Crystals of space group Pm: effective hole mass and band gap

This table holds 12 crystals of space group Pm. The effective hole mass and band gap shown for each were calculated with LDA in GPAW 26.7.0 with local orbitals. I took crystal structures that had already been relaxed with r2SCAN+rVV10.

| crystal | hole mass (mₑ) | band gap (eV) |
|---|---|---|
| Sn8Te3Se4S | 0.4 | 0.56 |
| WMoO6 | 1.7 | 1.30 |
| Ge4TeSe2S | 0.7 | 0.74 |
| Pb4TeSe2S | 0.2 | 0.36 |
| Sn4Te2SeS | 0.2 | 0.31 |
| Ge2Sn2Te3Se | 0.3 | 0.32 |
| Sn4Se3S | 0.4 | 0.62 |
| Pb8Te3Se4S | 0.1 | 0.31 |
| GeSnSe2 | 0.3 | 0.62 |
| Ge4Te3Se | 0.2 | 0.33 |
| Sn4TeSe2S | 0.9 | 0.51 |
| Ge8Te3Se4S | 0.6 | 0.65 |

Of all entries, WMoO6 has the largest effective hole mass, at 1.7 mₑ, and Pb8Te3Se4S the smallest, at 0.1 mₑ. As a rule, where the effective hole mass is larger, the band gap is larger too. Not every pair fits. The band gap of Sn4TeSe2S is smaller than that of Sn4Se3S (0.51 eV against 0.62 eV), although the effective hole mass of Sn4TeSe2S is larger (0.9 mₑ against 0.4 mₑ). Ge2Sn2Te3Se and Pb4TeSe2S do not follow the tendency either: Ge2Sn2Te3Se has the larger effective hole mass (0.3 mₑ against 0.2 mₑ), yet its band gap is smaller (0.32 eV against 0.36 eV). I split the table into the 9 crystals that contain tellurium and the remaining ones. Their mean effective hole masses are 0.4 mₑ and 0.8 mₑ. Take the series Ge4TeSe2S 0.7 mₑ, Sn4TeSe2S 0.9 mₑ, Pb4TeSe2S 0.2 mₑ. One element goes down its group step by step, yet the effective hole mass does not change in one direction.